**Table: lattice parameter b and lattice parameter a for crystals of space group Cmmm that contain carbon**

Below are 6 crystals of space group Cmmm that contain carbon with their lattice parameter b and lattice parameter a, as calculated in GPAW with PBE. The mean atomic mass in the table comes straight from the formula, not from the calculations.

```
crystal     b (Å)  mean atomic mass (u)  a (Å)
Ta5WC6     13.394                  96.7  4.456
HfTa4NbC6  13.496                  88.9  4.505
Ti2TaCrC4   8.634                  47.1  6.080
Ta3NbC4     8.944                  85.5  6.337
ZrTa2WC4    8.989                  85.6  6.359
HfTa2NbC4   9.036                  85.2  6.390
```

There is a rough trend that the mean atomic mass is higher where the lattice parameter b is larger. HfTa4NbC6 and Ta5WC6 do not follow this. The lattice parameter b of HfTa4NbC6 is larger (13.496 Å versus 13.394 Å), but its mean atomic mass of 88.9 u is lower than the 96.7 u of Ta5WC6. The largest lattice parameter b in the table belongs to HfTa4NbC6 (13.496 Å), the smallest lattice parameter b to Ti2TaCrC4 (8.634 Å).